**Calculated mean nearest-neighbour distance, formation energy and density of crystals that contain potassium**

For 15 crystals that contain potassium, the mean nearest-neighbour distance, formation energy and density were calculated with r2SCAN, using the unnamed code, and are given below. The column of mean atomic mass was derived from the formulas alone.

```
crystal	structure	mean atomic mass (u)	mean nearest-neighbour distance (Å)	formation energy (eV/atom)	density (g/cm³)
KAlGe	P4/nmm	46.2	2.862	-0.279	3.02
KSnSb	P6_3mc	93.2	3.130	-0.432	4.20
KBiS2	Imma	78.0	2.893	-0.804	4.92
K2TlBi3S6	C2/m	91.8	2.929	-0.805	5.59
KNaTa2Se6	P4/mmm	89.8	2.741	-0.837	5.72
KNaSe	half-Heusler	47.0	3.159	-1.223	2.41
K3MoBr6	Fm-3m	69.3	2.920	-1.562	3.19
KLaRuO4	I4mm	49.0	2.099	-2.155	6.02
KAl4IO6	P6/mmm	30.8	1.999	-2.475	2.49
K2TiMoO6	Amm2	31.8	1.964	-2.505	4.13
K2TaNbO6	P4/mmm	44.8	2.161	-2.847	5.84
RbK5F6	C2/m	32.9	2.640	-2.914	2.82
KScZr2O6	P4/mmm	36.2	2.184	-3.124	4.46
KScHf2O6	P4/mmm	53.7	2.172	-3.191	6.74
KLaTi2O6	Amm2	37.0	2.082	-3.354	5.14
```

Where the mean atomic mass was higher, the mean nearest-neighbour distance was usually larger too. The tendency did not hold for KNaTa2Se6 and KNaSe. KNaTa2Se6 had a mean atomic mass of 89.8 u and a mean nearest-neighbour distance of 2.741 Å, while KNaSe had 47.0 u and 3.159 Å, so the higher mean atomic mass came with the smaller mean nearest-neighbour distance. The largest mean nearest-neighbour distance in the table, 3.159 Å, was found for KNaSe. The smallest, 1.964 Å, was found for K2TiMoO6.